Here are 16 films that contain silicon, with their electron affinity, minimum direct gap and ionisation energy as calculated with r2SCAN using VASP. Before these calculations, the crystal structures had been relaxed with PBEsol.

| crystal | crystal structure | film | electron affinity (eV) | minimum direct gap (eV) | ionisation energy (eV) |
|---|---|---|---|---|---|
| SiGeN2O(010) | Cm | 6.0 Å | 4.460 | 2.40 | 6.86 |
| MgSiP2(010) | Pna2_1 | 12.1 Å | 3.930 | 2.03 | 5.86 |
| Al2SiGeO7(010) | Cm | 7.8 Å | 4.195 | 3.64 | 7.76 |
| Si2Ge2H(010) | – | 13 Å, H-capped, H at the surface | 3.830 | 0.93 | 4.53 |
| Si3GeC2(100) | Imm2 | 8.0 Å | 5.004 | 0.49 | 5.37 |
| CaMgSi(010) | Pnma | 11.0 Å | 3.174 | 0.42 | 3.52 |
| Si2N2O(010) | Cmc2_1 | 11.0 Å | 3.184 | 3.81 | 6.85 |
| TaSi3C4(11-20) | P3m1 | 6.3 Å | 4.077 | 0.69 | 4.70 |
| SiC(110) | zinc blende | 15.4 Å, H-capped | 3.228 | 2.07 | 5.28 |
| SiGe2Sn(11-20) | R3m | 4.1 Å, H-capped | 2.940 | 2.26 | 5.12 |
| Si5C(100) | I-4m2 | 3.6 Å, H-capped | 3.323 | 1.14 | 4.46 |
| TiSiC2(11-20) | P3m1 | 6.5 Å | 3.323 | 1.06 | 4.38 |
| SnSiO4(010) | Pc | 5.3 Å | 5.358 | 3.43 | 8.68 |
| SiC3(11-20) | R3m | 4.2 Å | 4.095 | 0.70 | 4.79 |
| Si2Ge3C(010) | Cm | 3.6 Å | 4.208 | 1.38 | 5.11 |
| ZrSiO4(100) | I-4m2 | 9.3 Å | 2.346 | 3.59 | 5.60 |

Where the ionisation energy is higher, the minimum direct gap is mostly larger too. Si3GeC2(100) and Si5C(100) go against this tendency. Si3GeC2(100) has the higher ionisation energy (5.37 eV against 4.46 eV), yet its minimum direct gap is smaller than that of Si5C(100): 0.49 eV compared with 1.14 eV. Si2N2O(010) tops the list for minimum direct gap with 3.81 eV, while CaMgSi(010) comes last with 0.42 eV.